Below, 13 point defects in crystals that contain lutetium with their maximum shift of a host atom and defect formation energy, each value calculated at the MACE-MPA-0 level in MACE.

| crystal | crystal structure | defect | max. shift of a host atom (Å) | defect formation energy (eV) |
|---|---|---|---|---|
| RbLuS2 | R-3m | S interstitial, cell of 29 atoms | 1.040 | 1.33 |
| LaLuRh6B4 | P6/mmm | Lu-on-Rh antisite, cell of 36 atoms | 0.332 | 1.91 |
| Li2LuIn | Heusler | Lu vacancy, cell of 31 atoms | 0.310 | 0.28 |
| LuPO4 | I4_1/amd | P-on-Lu antisite, cell of 36 atoms | 0.286 | 9.31 |
| LuNbO4 | P2/c | Nb vacancy, cell of 23 atoms | 0.261 | 16.24 |
| LuTiSi | P4/nmm | O interstitial, cell of 25 atoms | 0.244 | -4.10 |
| LuYTa2O8 | C2 | H interstitial, cell of 25 atoms | 0.228 | 0.45 |
| RbLuO2 | R-3m | H interstitial, cell of 29 atoms | 0.143 | 0.48 |
| LuGa3 | Cu3Au type | Lu-on-Ga antisite, cell of 32 atoms | 0.131 | 2.76 |
| RbLuSe2 | R-3m | Rb vacancy, cell of 27 atoms | 0.126 | 1.88 |
| LuBi2ClO4 | P4/mmm | Bi-on-Lu antisite, cell of 32 atoms | 0.109 | 6.53 |
| LuAl2 | cubic Laves | H interstitial, cell of 25 atoms | 0.071 | 0.08 |
| LuPd3 | Cu3Au type | Lu vacancy, cell of 31 atoms | 0.046 | 1.35 |

Defect formation energy ranges from -4.10 eV for the O interstitial in LuTiSi to 16.24 eV for the Nb vacancy in LuNbO4. There is no discernible trend of defect formation energy with maximum shift of a host atom among these entries. Mean defect formation energy: 6.60 eV for the 5 crystals that contain oxygen, 0.69 eV for the remaining ones. For the defects: neutral charge state, with the pure elements as the reservoir for exchanged atoms.